Change in volume per atom and distance to the site's neighbours in point defects in crystals that contain copper

The table lists change in volume per atom and distance to the site's neighbours for 15 point defects in crystals that contain copper. All values were calculated with SevenNet-l3i5 in SevenNet.

| crystal | crystal structure | defect | change in volume (%) | mean distance to neighbours (Å) |
|---|---|---|---|---|
| SrCu2S2 | I4/mmm | N-doped, cell of 25 atoms | -1.375 | 2.035 |
| Ti2CuS4 | spinel | 12.5% As | 2.237 | 2.462 |
| Cu3NF3 | Pm-3m | Si-doped, cell of 28 atoms | 3.854 | 2.264 |
| ScAlCu2O4 | P2/m | 25% Cd | 3.181 | 2.077 |
| Zn2InCuSe4 | I-42m | Hg-doped, cell of 32 atoms | 2.570 | 2.690 |
| SrCuSb | P6_3/mmc | Sn-doped, cell of 24 atoms | 0.186 | 2.592 |
| Ta6NbCu2Ru5 | Pm | Mn-doped, cell of 28 atoms | -1.001 | 2.861 |
| Ba2Cu2SbP | P-6m2 | Te-doped, cell of 24 atoms | 0.152 | 2.634 |
| AlCo4CuSe8 | F-43m | 6.25% As | 0.054 | 2.392 |
| CuInS2 | I-42d | 12.5% Si | -2.417 | 2.214 |
| CoCu2 | I4/mmm | 10% Fe | 0.253 | 2.556 |
| Ti2CuAg | P4mm | Zr-doped, cell of 32 atoms | 1.456 | 2.967 |
| Al2Cu | I4/mcm | 6.25% V | 0.653 | 2.554 |
| CuBS2 | I-42d | Be-doped, cell of 32 atoms | 1.912 | 2.087 |
| Cu2HgSiSe4 | I-4 | Ga-doped, cell of 32 atoms | 0.629 | 2.455 |

In this table, distance to the site's neighbours and change in volume per atom show no clear relation.